The table lists the effective hole mass, effective electron mass, volume per atom and band gap of 9 crystals of space group Cm that contain phosphorus, calculated with r2SCAN in VASP.

```
crystal      hole mass (mₑ)  electron mass (mₑ)  volume per atom (Å³)  band gap (eV)
Ga4In2As5P            0.103                0.04                  24.1           0.59
In5AsP4               0.154                0.06                  26.3           0.81
AlIn4AsP4             0.205                0.09                  25.1           1.22
Ga3InAsP3             0.198                0.10                  22.1           1.37
AlGaIn3AsP4           0.223                0.10                  23.9           1.34
Ga4In2AsP5            0.199                0.12                  22.4           1.29
AlGa4P4N              0.348                0.15                  18.2           0.58
Ga4InP5               0.249                0.31                  21.2           1.78
Al2InBP4              0.394                0.38                  19.3           0.75
```

In5AsP4 has the largest volume per atom in the table, 26.3 Å³, and AlGa4P4N has the smallest volume per atom, 18.2 Å³. There is a tendency for the effective electron mass to be smaller when the volume per atom is larger. In5AsP4 and Ga4In2As5P run counter to this tendency. The volume per atom of In5AsP4 (26.3 Å³) exceeds that of Ga4In2As5P (24.1 Å³), whereas the effective electron mass of In5AsP4 (0.06 mₑ) is larger than that of Ga4In2As5P (0.04 mₑ). The 6 crystals that contain arsenic have a mean volume per atom of 24.0 Å³, the others a mean of 19.6 Å³.